We consider here 6 crystals that contain molybdenum, whose density of states near the Fermi level and maximum atomic spin moment were computed with LDA in CP2K and are listed in the table that follows. The geometries used here are those obtained from an earlier relaxation with PBEsol. The mean atomic mass is not a result of the calculations but follows directly from the chemical formula.

| crystal | structure | DOS within 0.2 eV of the Fermi level (states/eV per atom) | max. spin moment of an atom (μB) | mean atomic mass (u) |
|---|---|---|---|---|
| CrMoSi2 | P2_1 | 0.8 | 1.07 | 51.03 |
| TiAl4Ag2Mo | P4/mmm | 0.7 | 1.12 | 58.44 |
| Fe2Mo2N | P4/mmm | 0.9 | 0.68 | 63.52 |
| MoO2 | P4_2/mnm | 1.1 | 0.00 | 42.65 |
| Fe2MoB4 | Immm | 0.5 | 0.78 | 35.84 |
| FeMoSi2 | P2_1 | 0.8 | 0.52 | 51.99 |

Of the crystals in the table, TiAl4Ag2Mo has the largest maximum atomic spin moment, at 1.12 μB, and MoO2 the smallest, at 0.00 μB. A higher density of states near the Fermi level tends to go with a smaller maximum atomic spin moment in this table. The tendency does not hold for CrMoSi2 and Fe2MoB4. Although the density of states near the Fermi level of CrMoSi2 is higher (0.8 states/eV per atom as against 0.5 states/eV per atom), its maximum atomic spin moment of 1.07 μB is larger than the 0.78 μB of Fe2MoB4.